# Germanium-doped crystals and their change in volume per atom, substitution energy and distance to the site's neighbours

This table collects calculated change in volume per atom, substitution energy and distance to the site's neighbours for 8 germanium-doped crystals, obtained with rVV10 as implemented in the unnamed plane-wave code.

| crystal | crystal structure | defect | change in volume (%) | substitution energy (eV) | mean distance to neighbours (Å) |
|---|---|---|---|---|---|
| HfS3 | P2_1/m | Ge-doped, cell of 32 atoms | 0.5 | 4.3 | 2.861 |
| WS2 | P6_3/mmc | Ge-doped, cell of 24 atoms | 0.8 | 3.5 | 2.775 |
| GaS | R-3m | Ge-doped, cell of 28 atoms | 1.2 | 1.8 | 2.513 |
| AlBP2 | C2/m | Ge-doped, cell of 48 atoms | 0.5 | 0.9 | 2.278 |
| InBi3Se6 | Cm | Ge-doped, cell of 30 atoms | −1.4 | 0.7 | 2.917 |
| Bi3SbTe6 | R3m | Ge-doped, cell of 40 atoms | −1.3 | 0.6 | 3.125 |
| In3Te4 | R-3m | Ge-doped, cell of 28 atoms | −0.6 | 0.5 | 3.045 |
| Bi4Sb2Te9 | C2/m | Ge-doped, cell of 30 atoms | −1.2 | 0.3 | 3.110 |

There is a tendency for the substitution energy to be lower where the distance to the site's neighbours is larger. This does not hold for Ge-doped HfS3 and Ge-doped AlBP2. The distance to the site's neighbours of Ge-doped HfS3 is larger (2.861 Å against 2.278 Å), while its substitution energy is higher (4.3 eV against 0.9 eV). Taking only the 3 crystals that contain sulfur, the mean substitution energy comes to 3.2 eV. The remaining crystals give 0.6 eV. Of all entries, Ge-doped HfS3 has the highest substitution energy (4.3 eV) and Ge-doped Bi4Sb2Te9 the lowest (0.3 eV).

Only neutral defects are considered. The energies take the pure elements as the source and sink of exchanged atoms.